Below, 13 crystals that contain vanadium are listed together with their maximum atomic spin moments, which were obtained from vdW-DF-cx calculations in SIESTA 5.4.2. Relaxation of the crystal structures was carried out earlier with PBE+D3(BJ). Unlike the other columns, the mean atomic mass follows directly from the formula.

| crystal | mean atomic mass (u) | max. spin moment of an atom (μB) |
|---|---|---|
| Hf3V2Se8S2 (P3m1) | 88.9 | 1.337 |
| Ti2VSnSe8 (P-3m1) | 74.8 | 1.248 |
| ZrHf2VS8 (P-3m1) | 63.0 | 1.157 |
| HfV4Se5S5 (P3m1) | 62.5 | 0.940 |
| VSeS (P3m1) | 54.0 | 0.793 |
| Hf2VSnSe8 (P-3m1) | 96.5 | 1.370 |
| VSn2Se3S3 (P3m1) | 69.1 | 1.358 |
| VSeS (P-3m1) | 54.0 | 0.636 |
| ZrHf2VTe8 (P-3m1) | 126.7 | 1.492 |
| Hf2VSe3S3 (P3m1) | 82.3 | 1.302 |
| V2Sn3Se8S2 (P3m1) | 76.9 | 1.446 |
| VPtSe2S2 (P-3m1) | 78.0 | 1.278 |
| Zr2VSnSe8 (P-3m1) | 82.0 | 1.379 |

- Crystals with a larger maximum atomic spin moment tend to have a higher mean atomic mass as well.
- This tendency is not followed by V2Sn3Se8S2 and Hf3V2Se8S2. Although V2Sn3Se8S2 has the larger maximum atomic spin moment (1.446 μB, compared with 1.337 μB for Hf3V2Se8S2), its mean atomic mass of 76.9 u is lower than the 88.9 u of Hf3V2Se8S2.
- The smallest maximum atomic spin moment was calculated for VSeS (P-3m1) and the largest for ZrHf2VTe8, with values of 0.636 μB and 1.492 μB respectively.